# Point defects in crystals that contain tungsten compared by distance to the site's neighbours, substitution energy and change in volume per atom

Using PBE+D3(BJ) in VASP 6.6.1, we obtained the distance to the site's neighbours, substitution energy and change in volume per atom of 7 point defects in crystals that contain tungsten. The table shows them.

```
crystal,crystal structure,defect,mean distance to neighbours (Å),substitution energy (eV),change in volume (%)
WMoTeSe3,P3m1,"P-doped, cell of 24 atoms",2.40,0.404,-2.1
W3MoTe5Se3,Pm,"P-doped, cell of 24 atoms",2.45,0.791,-0.9
W4Se5S3,P3m1,"N-doped, cell of 36 atoms",2.02,1.713,-0.9
Ta2W2Te3Se5,P3m1,"As-doped, cell of 36 atoms",2.59,1.673,-0.2
NbWSe2S2,P-6m2,"Te-doped, cell of 24 atoms",2.71,0.762,1.3
ZrPdWS6,Cm,"Bi-doped, cell of 27 atoms",2.96,1.046,1.6
WMoSe2S2,P-6m2,"Ga-doped, cell of 24 atoms",2.56,4.159,1.7
```

The largest distance to the site's neighbours in the table belongs to Bi-doped ZrPdWS6 (2.96 Å). The smallest distance to the site's neighbours belongs to N-doped W4Se5S3 (2.02 Å). Crystals with a larger change in volume per atom tend to have a larger distance to the site's neighbours. Ga-doped WMoSe2S2 and Te-doped NbWSe2S2 go against this trend. The change in volume per atom of Ga-doped WMoSe2S2 is larger (1.7 % against 1.3 %). Yet its distance to the site's neighbours is smaller: 2.56 Å against 2.71 Å.